This table gives minimum direct gaps for 13 crystals that contain oxygen. The values are not measured. They were calculated with PBE, using VASP. The mean atomic mass follows from the chemical formula alone, so it is not a calculated result.

| crystal | minimum direct gap (eV) | mean atomic mass (u) |
|---|---|---|
| Sc2CoIrO6 (C2/m) | 0.5 | 43.71 |
| LaRhO3 (R-3c) | 0.7 | 57.96 |
| Zn3GeO4 (R3m) | 0.8 | 41.60 |
| Ta3VN4O4 (Cm) | 1.3 | 59.48 |
| CrAgMoBiO8 (I-4) | 1.5 | 49.40 |
| SnPbO2 (Imma) | 1.7 | 89.48 |
| NaBiO2 (P2_1/m) | 1.8 | 65.99 |
| SrCaTi2O6 (Cmcm) | 2.1 | 31.94 |
| AlInSi2O7 (C2/m) | 3.0 | 28.18 |
| SrSi2PbO6 (P4/mmm) | 3.1 | 44.70 |
| HfAl2PbO6 (Imm2) | 3.4 | 53.56 |
| LiYZrHfO6 (I-4) | 4.0 | 46.16 |
| Zr2HfGeO8 (P1) | 4.0 | 46.80 |

For the 3 crystals that contain hafnium, the mean minimum direct gap is 3.8 eV, compared with 1.6 eV for the others. There is no clear trend linking the minimum direct gap to the mean atomic mass in this set of crystals.

This type of calculation does not establish that all of these crystals can be made, and some of them have never existed outside calculations.